Crystals that contain sulfur: formation energy and minimum direct gap

The following table holds calculated values. It gives the formation energy and minimum direct gap for 9 crystals that contain sulfur. The calculations used LDA in CP2K 2026.2.

```
crystal            formation energy (eV/atom)  minimum direct gap (eV)
Bi2Sb2Te3S3 (Cm)                       -0.194                     0.25
Cd3HgS4 (P-4m2)                        -0.568                     0.43
Cd2TeS (Cm)                            -0.500                     0.64
CdZnS2 (P-6m2)                         -0.585                     0.72
Zn2Sn2SeS3 (P3m1)                      -0.501                     1.14
Zn6SeS5 (P3m1)                         -0.893                     1.56
AlPS4 (P222)                           -0.670                     2.42
ZrSO (P2_13)                           -2.854                     2.99
MgS (NiAs type)                        -1.491                     3.33
```

No crystal in the table has a minimum direct gap above that of MgS, which is 3.33 eV. None has a minimum direct gap below that of Bi2Sb2Te3S3, which is 0.25 eV. Where the formation energy is higher, the minimum direct gap is usually smaller. Cd2TeS and Cd3HgS4 go against this tendency. The formation energy of Cd2TeS is higher, at -0.500 eV/atom against -0.568 eV/atom. Yet its minimum direct gap is larger, at 0.64 eV against 0.43 eV. Consider the 3 crystals that contain cadmium. Their minimum direct gap has a mean of 0.60 eV. The other crystals have a mean minimum direct gap of 1.95 eV.